Calculated density of states near the Fermi level and work function of films that contain cobalt

Listed here are 8 films that contain cobalt with their density of states near the Fermi level and work function. I obtained every value from r2SCAN calculations run in the unnamed plane-wave code. Before these calculations, I relaxed all structures with PBEsol.

| crystal | crystal structure | film | DOS within 0.2 eV of the Fermi level (states/eV per atom) | work function (eV) |
|---|---|---|---|---|
| MnCoNiSi(110) | – | 8 Å, Ni at the surface | 0.464 | 4.772 |
| CoPtSi2(100) | Pmn2_1 | 6.8 Å | 0.496 | 4.862 |
| CoCu2(110) | C2/m | 4.7 Å | 0.510 | 4.210 |
| Co2SbAs(010) | Cm | 16.4 Å | 0.646 | 5.025 |
| VCo2WSi2(010) | Pmc2_1 | 20.4 Å | 0.783 | 4.458 |
| Fe3Co5Ni5Ru2(010) | – | 9 Å, Ru at the surface | 1.060 | 4.837 |
| Co3Ni3Pd2Pt(11-20) | – | 8 Å, Pt at the surface | 0.872 | 4.704 |
| Co3Se3S(001) | – | 11 Å, S at the surface | 0.812 | 5.363 |

The work function is largest for Co3Se3S(001) and smallest for CoCu2(110). There is no evident tendency linking density of states near the Fermi level and work function among these entries.